Table of degree of spin polarisation near the Fermi level, Fermi velocity and net spin moment per atom for crystals that contain iron

This entry records degree of spin polarisation near the Fermi level, Fermi velocity and net spin moment per atom of 15 crystals that contain iron. The values were calculated with PBEsol, using FLEUR MaX-R8.1. The structures used here came from an earlier relaxation with LDA.

| crystal | structure | degree of spin polarisation (%) | mean Fermi velocity (×10⁵ m/s) | net moment per atom (μB) |
|---|---|---|---|---|
| FeO | rock salt | 65 | 3.23 | 2.0 |
| FeO | zinc blende | 75 | 1.77 | 2.0 |
| FeNi | CsCl type | 79 | 2.62 | 1.7 |
| FePt | CsCl type | 81 | 3.24 | 1.7 |
| FePd | CsCl type | 84 | 2.85 | 1.7 |
| FeCo2Ni | P4/mmm | 40 | 3.04 | 1.5 |
| MnFe | CsCl type | 54 | 3.19 | 1.5 |
| Fe2CoNi | Pmmm | 29 | 2.28 | 1.4 |
| FeNiPt2 | P4/mmm | 53 | 3.49 | 1.2 |
| FeCoIrSi | F-43m | 61 | 2.37 | 1.1 |
| FeCoRuSi | F-43m | 41 | 3.00 | 1.1 |
| FeNi2Pt | Pmmm | 51 | 2.72 | 1.1 |
| TiFeCoRe | P4mm | 27 | 1.90 | 0.6 |
| TiFeRhRe | P4mm | 28 | 2.58 | 0.4 |
| TiFeNiRe | P4mm | 3 | 2.02 | 0.3 |

Crystals that contain rhenium, 3 in all, averaged 0.4 μB in net spin moment per atom, against 1.5 μB for the remaining ones. On the whole, a larger net spin moment per atom went with a higher degree of spin polarisation near the Fermi level in this table. The comparison of FeCo2Ni with FeCoIrSi ran the other way. With 1.5 μB against 1.1 μB, FeCo2Ni had the larger net spin moment per atom, yet its degree of spin polarisation near the Fermi level of 40 % was lower than the 61 % of FeCoIrSi.